Calculations with r2SCAN in VASP supply the maximum atomic spin moment and band gap of 8 crystals of space group C2/m, and these values make up the table below. The mean atomic mass is given for reference. It is determined by the formula rather than by the calculations.

| crystal | max. spin moment of an atom (μB) | mean atomic mass (u) | band gap (eV) |
|---|---|---|---|
| Mg3CoF8 | 2.8 | 23.65 | 1.94 |
| MnSbS2Br | 4.5 | 64.14 | 1.21 |
| NbV3Se8 | 1.8 | 73.12 | 0.00 |
| Ca2PtRhO6 | 0.6 | 47.41 | 0.00 |
| NaMnO2 | 3.7 | 27.48 | 1.26 |
| Zr2HfCrN4 | 2.6 | 58.62 | 0.00 |
| Na2CoSnO4 | 2.7 | 35.95 | 1.34 |
| Ti2NbMoO8 | 2.1 | 34.38 | 0.00 |

In most cases, the crystals whose band gap is larger are also those whose maximum atomic spin moment is larger. Consider, as a counterexample, Mg3CoF8 and MnSbS2Br. The band gap is 1.94 eV for Mg3CoF8 and 1.21 eV for MnSbS2Br, whereas the maximum atomic spin moment is 2.8 μB and 4.5 μB, so the maximum atomic spin moment of Mg3CoF8 is smaller despite its larger band gap.